Point defects in crystals that contain scandium and their computed gap between filled and empty levels, maximum shift of a host atom, outward shift of the neighbours and defect formation energy

The table below lists 6 point defects in crystals that contain scandium together with their gap between filled and empty levels, maximum shift of a host atom, outward shift of the neighbours and defect formation energy, all of which were calculated with PBEsol in Quantum ESPRESSO.

```
crystal	crystal structure	defect	gap between filled and empty levels (eV)	max. shift of a host atom (Å)	mean outward shift of neighbours (Å)	defect formation energy (eV)
ScGaIn2O6	R3	In vacancy (site 2 of 2), cell of 39 atoms	0.000	0.284	0.170	7.9
Y2Sc3AlN6	Cm	N vacancy (next to 1 Al), cell of 35 atoms	0.000	0.097	0.077	3.6
ScAl2N3	Immm	Sc-on-Al antisite, cell of 30 atoms	1.083	0.086	0.073	-1.1
ScGa2InO6	R3	In-on-Sc antisite, cell of 40 atoms	2.613	0.056	0.043	4.8
ScTaO4	Pc	Ta vacancy, cell of 23 atoms	0.611	1.030	-0.034	14.1
YScInN3	Imm2	Sc-on-Y antisite, cell of 30 atoms	1.127	0.082	-0.075	-0.3
```

As a tendency, the crystals whose gap between filled and empty levels is larger show a smaller maximum shift of a host atom, even if a few do not fit. A counterexample is provided by the Ta vacancy in ScTaO4, whose gap between filled and empty levels of 0.611 eV is larger than the 0.000 eV of the N vacancy in Y2Sc3AlN6, while its maximum shift of a host atom (1.030 Å) is nevertheless larger than the 0.097 Å of the N vacancy in Y2Sc3AlN6.

Each defect here is neutral, and its energy is calculated for atoms exchanged with the pure elements.